Crystals with the antifluorite structure: lattice thermal conductivity at 300 K and lattice parameter a

Below are 14 crystals with the antifluorite structure. We calculated their lattice thermal conductivity at 300 K and lattice parameter a with PET-MAD-S 1.6, using UPET 0.3.1.

| crystal | lattice thermal conductivity at 300 K (W/(m K)) | a (Å) |
|---|---|---|
| Rb2Te | 1.95 | 8.52 |
| Rb2Se | 2.16 | 8.04 |
| Sr2Si | 6.75 | 7.60 |
| K2S | 3.94 | 7.39 |
| Na2Te | 3.69 | 7.27 |
| Ca2Si | 8.55 | 7.15 |
| Na2Se | 4.72 | 6.78 |
| Na2S | 7.35 | 6.51 |
| Li2Te | 8.73 | 6.50 |
| Mg2Si | 11.32 | 6.33 |
| Li2Se | 11.35 | 5.98 |
| Li2S | 14.14 | 5.69 |
| Na2O | 9.75 | 5.49 |
| Li2O | 27.06 | 4.57 |

As a rule, a higher lattice thermal conductivity at 300 K comes with a smaller lattice parameter a. There may be exceptions. The trend is not strict. For Sr2Si the lattice thermal conductivity at 300 K is 6.75 W/(m K), for Na2Te it is 3.69 W/(m K). So Sr2Si has the higher lattice thermal conductivity at 300 K. But the lattice parameter a of Sr2Si (7.60 Å) is larger than that of Na2Te (7.27 Å).